## Calculated effective electron mass and band gap of crystals of space group P2/m

This table holds calculated effective electron mass and band gap for 8 crystals of space group P2/m. The calculations used optB88-vdW and were run in SIESTA. Mean atomic mass comes from the chemical formula, not from the calculations.

| crystal | electron mass (mₑ) | mean atomic mass (u) | band gap (eV) |
|---|---|---|---|
| Bi2SeS2 | 0.1 | 112.21 | 0.320 |
| Cd4SiSnO8 | 0.1 | 51.74 | 0.454 |
| Bi4TeSe2S3 | 0.2 | 121.76 | 0.471 |
| Y6ScInN8 | 0.2 | 50.33 | 0.531 |
| PtSnS4 | 0.5 | 73.67 | 0.640 |
| TiSi3O8 | 1.1 | 21.68 | 1.219 |
| GeSnPb2Cl8 | 0.5 | 74.11 | 2.571 |
| CaMgCd2Cl8 | 0.5 | 47.73 | 3.740 |

The band gap ranges from 0.320 eV for Bi2SeS2 to 3.740 eV for CaMgCd2Cl8. Crystals with a larger effective electron mass mostly have a larger band gap as well.

The tendency does not hold for TiSi3O8 and CaMgCd2Cl8. Here TiSi3O8 has the larger effective electron mass, 1.1 mₑ against 0.5 mₑ, but a smaller band gap, 1.219 eV against 3.740 eV. The 3 crystals that contain sulfur have a mean band gap of 0.477 eV. The others have a mean of 1.703 eV.